Calculations with PW91 in GPAW 26.7.0 provided the effective hole mass and effective electron mass of the 10 crystals that contain oxygen in the table. Structural relaxation was carried out beforehand with PBE. The mean atomic mass is not a calculated result but follows directly from the chemical formula.

| crystal | structure | hole mass (mₑ) | mean atomic mass (u) | electron mass (mₑ) |
|---|---|---|---|---|
| Zn3TeO2 | Cmc2_1 | 0.8 | 59.3 | 0.103 |
| Hf2SiSnO8 | Cmm2 | 2.0 | 52.6 | 0.443 |
| GeSnO3 | Amm2 | 1.8 | 47.9 | 0.357 |
| ZrTiSn2O6 | P4mm | 0.5 | 47.3 | 0.351 |
| MgCdSn2O6 | R3 | 2.4 | 47.0 | 0.222 |
| Ga3InO6 | R3 | 1.5 | 42.0 | 0.185 |
| Sc2GaInO6 | P-3m1 | 0.7 | 37.0 | 0.291 |
| AlGa3O6 | R3 | 1.5 | 33.2 | 0.261 |
| YAlO3 | cubic perovskite | 0.8 | 32.8 | 0.471 |
| AlGaO3 | C2/m | 4.5 | 28.9 | 0.308 |

The data give no indication of a systematic dependence of the mean atomic mass on the effective hole mass. AlGaO3 has the largest effective hole mass of all entries, 4.5 mₑ, while ZrTiSn2O6 has the smallest effective hole mass, 0.5 mₑ.